## Maximum atomic spin moment and maximum gap near the Fermi level of point defects in crystals that contain oxygen

Calculations with PBE in FLEUR were carried out for 8 point defects in crystals that contain oxygen, and the resulting maximum atomic spin moment and maximum gap near the Fermi level are collected in the table.

| crystal | crystal structure | defect | max. spin moment of an atom (μB) | max. gap near the Fermi level (eV) |
|---|---|---|---|---|
| La2O3 | P-3m1 | N-doped, cell of 30 atoms | 0.765 | 2.5 |
| CdSnO3 | R-3 | Sn vacancy, cell of 29 atoms | 0.661 | 0.4 |
| HfO2 | P4_2/nmc | 25% N, +1% biaxial strain in the (001) plane | 0.568 | 1.9 |
| Ba2ZrTiO6 | Fm-3m | 16.7% N | 0.511 | 1.3 |
| ZrO2 | P4_2/nmc | 25% Ta | 0.432 | 3.7 |
| Mg5ZnO6 | P2/m | Mg vacancy (site 2 of 3), cell of 23 atoms | 0.230 | 3.6 |
| MgZnO2 | R-3m | Zn vacancy, cell of 27 atoms | 0.140 | 2.7 |
| YAlO3 | R-3c | Cd-doped, cell of 40 atoms | 0.093 | 4.5 |

In terms of maximum atomic spin moment, N-doped La2O3 comes out on top with 0.765 μB, and Cd-doped YAlO3 at the bottom with 0.093 μB. A larger maximum atomic spin moment mostly goes together with a smaller maximum gap near the Fermi level in this table. An exception is found for N-doped La2O3 and Ba2ZrTiO6 with 16.7% N: N-doped La2O3 has the larger maximum atomic spin moment of the two (0.765 μB against 0.511 μB), yet its maximum gap near the Fermi level is larger (2.5 eV against 1.3 eV).